## Density and volume per atom of crystals of space group P4_2/mnm that contain oxygen

Below are 15 crystals of space group P4_2/mnm that contain oxygen. Their density and volume per atom come from calculations with PET-OMat-S in UPET 0.3.1.

| crystal | density (g/cm³) | volume per atom (Å³) |
|---|---|---|
| Ta2PdO6 | 8.39 | 12.41 |
| TiO2 | 4.13 | 10.70 |
| Ta2PtO6 | 9.63 | 12.51 |
| Ta2CoO6 | 8.09 | 11.79 |
| CrO2 | 4.66 | 9.99 |
| SiO2 | 4.13 | 8.05 |
| MgSb2O6 | 5.75 | 11.67 |
| ZrO2 | 5.21 | 13.08 |
| Ta2VO6 | 7.80 | 12.03 |
| PbO2 | 8.92 | 14.85 |
| Ta2CuO6 | 8.16 | 11.80 |
| Ta2NiO6 | 8.17 | 11.66 |
| ZnBi2O6 | 7.88 | 13.57 |
| Fe2TeO6 | 5.52 | 11.21 |
| MnO2 | 4.93 | 9.76 |

The volume per atom is largest for PbO2, at 14.85 Å³. It is smallest for SiO2, at 8.05 Å³. Crystals with a larger volume per atom mostly have a higher density as well. This is a trend, not a strict rule. The trend does not hold for ZrO2 and Ta2NiO6. ZrO2 has a volume per atom of 13.08 Å³ and Ta2NiO6 one of 11.66 Å³. Still, the density of ZrO2 is lower: 5.21 g/cm³ against 8.17 g/cm³. Density equals mean atomic mass divided by volume per atom. The mass is in u and the volume in Å³. Multiplying by 1.6605 gives g/cm³.